For 11 sheets that contain tellurium, band gap, ionisation energy and energy above the bulk were calculated with LDA in SIESTA and are tabulated below.

```
crystal             form  band gap (eV)  ionisation energy (eV)  energy above the bulk (J/m²)
Cr2SiGeTe6      2 layers            0.3                    5.12                          0.25
Sc2Te3          2 layers            0.2                    5.34                          0.27
WTeSe           2 layers            1.1                    5.12                          0.30
W2TeS3          2 layers            0.7                    4.39                          0.32
MnBi2Te4        2 layers            0.4                    4.77                          0.33
Sb4Te5Se    single layer            0.6                    5.14                          0.35
WTe2            2 layers            1.0                    4.84                          0.36
Bi2Te2Se        2 layers            0.5                    5.27                          0.36
PbBi2Te4        2 layers            0.6                    5.14                          0.38
Bi2Te3          2 layers            0.5                    5.17                          0.39
Sb2Te3          2 layers            0.4                    4.89                          0.41
```

No clear link between the band gap and the energy above the bulk appears here. With 0.41 J/m², Sb2Te3 tops the table in energy above the bulk. At the bottom is Cr2SiGeTe6, with 0.25 J/m².